For 9 crystals that contain niobium, the mean nearest-neighbour distance and formation energy were calculated with PBE using VASP, and the results are collected below. The column for the mean atomic mass is taken from the formula rather than from the calculations.

| crystal | structure | mean nearest-neighbour distance (Å) | mean atomic mass (u) | formation energy (eV/atom) |
|---|---|---|---|---|
| SrCaTiNbO6 | F-43m | 2.15 | 36.4 | −2.9939 |
| NbVO5 | Cc | 1.78 | 32.0 | −2.4644 |
| TiNbPb2O6 | P4/mmm | 2.16 | 65.1 | −2.1819 |
| ZrTiNb2N4 | C2/m | 2.17 | 47.6 | −1.3902 |
| Zr3Nb3C2N4 | P4mm | 2.23 | 52.7 | −1.2481 |
| TaNb2CO2 | Cm | 2.23 | 68.5 | −1.2102 |
| TiNbCN | Pmm2 | 2.22 | 41.7 | −0.6431 |
| TaNbSi2 | Cmmm | 2.60 | 82.5 | −0.2832 |
| Nb3Mn3Al2 | R3m | 2.62 | 62.2 | −0.1389 |

The formation energy mostly rises along with the mean nearest-neighbour distance. It does not hold for Zr3Nb3C2N4 and TiNbCN. Here the crystal with the larger mean nearest-neighbour distance, Zr3Nb3C2N4 (2.23 Å against 2.22 Å), is also the one whose formation energy is lower (−1.2481 eV/atom against −0.6431 eV/atom). Take SrCaTiNbO6 and ZrTiNb2N4: their mean nearest-neighbour distance hardly differs (2.15 Å versus 2.17 Å), yet their formation energy is −2.9939 eV/atom and −1.3902 eV/atom.